### Calculated gap between filled and empty levels and maximum atomic spin moment of point defects in crystals that contain fluorine

This brief records the gap between filled and empty levels and maximum atomic spin moment calculated for 6 point defects in crystals that contain fluorine. All values came from PBEsol calculations run in GPAW 26.7.0.

```
crystal  crystal structure                                      defect  gap between filled and empty levels (eV)  max. spin moment of an atom (μB)
GaF3                  R-3c            F interstitial, cell of 33 atoms                                       1.7                             0.529
CaCrF4              I4/mcm                   H-doped, cell of 24 atoms                                       1.6                             3.436
MgCdF4              P4/mmm                Mg vacancy, cell of 23 atoms                                       0.0                             0.101
Rb2NiF6              Fm-3m                                     16.7% O                                       0.0                             0.476
Mg3CdF8               Cmmm  Mg vacancy (site 2 of 2), cell of 23 atoms                                       0.0                             0.270
CaF2              fluorite                Ca vacancy, cell of 47 atoms                                       0.0                             0.122
```

The gap between filled and empty levels mostly rose with the maximum atomic spin moment across the table. H-doped CaCrF4 (maximum atomic spin moment 3.436 μB, gap between filled and empty levels 1.6 eV) and the F interstitial in GaF3 (maximum atomic spin moment 0.529 μB, gap between filled and empty levels 1.7 eV) did not fit: the crystal with the larger maximum atomic spin moment had the smaller gap between filled and empty levels. Across the table, the maximum atomic spin moment ranged from 0.101 μB for the Mg vacancy in MgCdF4 to 3.436 μB for H-doped CaCrF4.